Below are 6 crystals that contain manganese. For each one, the table shows the Debye temperature, density, shear modulus and maximum atomic spin moment that come out of our PBEsol calculations in the unnamed plane-wave code.

| crystal | structure | elastic Debye temperature (K) | density (g/cm³) | shear modulus (GPa) | max. spin moment of an atom (μB) |
|---|---|---|---|---|---|
| Mn4Co3Ni | P4/mmm | 520.79 | 8.369 | 104 | 3.1 |
| HfVMn2 | Heusler | 376.41 | 10.627 | 76 | 0.5 |
| MnCoIrGe | F-43m | 354.06 | 12.369 | 75 | 3.3 |
| MnZn3 | Cu3Au type | 387.14 | 8.046 | 61 | 2.6 |
| MnFeC2O6 | R32 | 503.80 | 3.932 | 41 | 4.2 |
| MnZnF6 | Fm-3m | 445.08 | 3.537 | 36 | 2.5 |

When the density goes up, the shear modulus mostly goes up with it. Compare MnCoIrGe with Mn4Co3Ni. With 12.369 g/cm³ against 8.369 g/cm³, MnCoIrGe has the higher density, yet its shear modulus of 75 GPa comes out lower than the 104 GPa we find for Mn4Co3Ni. If we scan the density column, MnCoIrGe comes out on top and MnZnF6 ends up at the bottom.